# Extinction coefficient at 193 nm, refractive index at 193 nm, refractive index at 589 nm and onset of strong absorption for crystals of four elements: calculated values

Listed below are 7 crystals of four elements with their extinction coefficient at 193 nm, refractive index at 193 nm, refractive index at 589 nm and onset of strong absorption. All values were calculated with r2SCAN (shifted to the evGW0@PBEsol gap) in VASP. Some of the crystals here exist only on paper, and calculations of this kind cannot show whether all of them can be made.

| crystal | structure | extinction coefficient at 193 nm | refractive index at 193 nm | refractive index at 589 nm | onset of absorption above 10 per μm (eV) |
|---|---|---|---|---|---|
| Sr2ZrTiO6 | P4/mmm | 1.194 | 2.483 | 2.047 | 5.328 |
| CuBSeS | P-4 | 1.091 | 2.489 | 3.049 | 3.307 |
| Ba2ZrTiO6 | P4/mmm | 0.869 | 2.040 | 2.140 | 4.978 |
| ZrTiPb2O6 | P4/mmm | 1.663 | 2.287 | 2.573 | 4.090 |
| CuBSeS | I2_12_12_1 | 1.134 | 2.384 | 3.033 | 3.343 |
| Ba2TaBiO6 | C2/m | 1.426 | 2.739 | 2.249 | 4.309 |
| Ca2ZrTiO6 | P4/mmm | 0.895 | 2.928 | 2.027 | 5.542 |

In this table, the ranking by refractive index at 589 nm is exactly opposite to the ranking by onset of strong absorption.